The table lists the lattice parameter c and volume per atom of 7 crystals with the hcp structure, calculated with revPBE in ABINIT.

```
crystal  c (Å)  volume per atom (Å³)
Nb        5.25                 18.92
Sc        5.23                 25.42
Zr        5.19                 23.81
Al        4.76                 16.60
Y         5.75                 33.82
Cd        5.69                 23.87
Ti        4.69                 17.78
```

For the majority of entries, a larger lattice parameter c is accompanied by a larger volume per atom. Comparing Nb with Sc gives a counterexample. The lattice parameter c of Nb (5.25 Å) exceeds that of Sc (5.23 Å), while the volume per atom of Nb (18.92 Å³) is smaller than that of Sc (25.42 Å³). Among the entries, the largest volume per atom belongs to Y, at 33.82 Å³, and the smallest to Al, at 16.60 Å³.